# A look at the formation energy, effective electron mass and volume per atom of crystals that contain oxygen

For this comparison I took 15 crystals that contain oxygen and calculated their formation energy, effective electron mass and volume per atom with PBEsol, using SIESTA 5.4.2.

```
crystal     structure  formation energy (eV/atom)  electron mass (mₑ)  volume per atom (Å³)
TiO2           P2_1/c                       -3.21               1.680                  9.57
Sc3InO6            Cm                       -3.13               0.589                 12.29
Zr3GeO8          Pmmm                       -3.01               0.329                 12.08
LaAl2BiO6         R32                       -2.95               0.298                 10.81
Sc2AlInO6          Cm                       -2.95               0.582                 11.54
MgSiO3            R-3                       -2.86               0.380                  8.95
Hf2GeO6          C222                       -2.74               0.609                 21.73
AlInO3            R3c                       -2.36               0.283                 10.25
Zr2SnPb3O9         Cm                       -2.31               0.349                 14.33
Mg3ZnSn2O8       R-3m                       -2.21               0.236                 11.55
ScIn3O6            Cm                       -2.18               0.240                 12.95
TaPb2BiO6        I4/m                       -1.83               0.389                 14.99
MgZn3O4        Cmc2_1                       -1.82               0.211                 11.93
GaInO3             Cm                       -1.69               0.172                 11.98
SnO2             Pbcn                       -1.64               0.147                 12.23
```

The largest effective electron mass in the table belongs to TiO2, at 1.680 mₑ, and the smallest to SnO2, at 0.147 mₑ. Crystals with a higher formation energy mostly turn out to have a smaller effective electron mass.

Hf2GeO6 and Zr3GeO8 break the pattern. With -2.74 eV/atom, Hf2GeO6 has the higher formation energy (against -3.01 eV/atom for Zr3GeO8), while its effective electron mass of 0.609 mₑ is larger than the 0.329 mₑ of Zr3GeO8. A second exception involves TaPb2BiO6 and LaAl2BiO6: TaPb2BiO6 has the higher formation energy (-1.83 eV/atom against -2.95 eV/atom), yet its effective electron mass of 0.389 mₑ is larger than the 0.298 mₑ of LaAl2BiO6.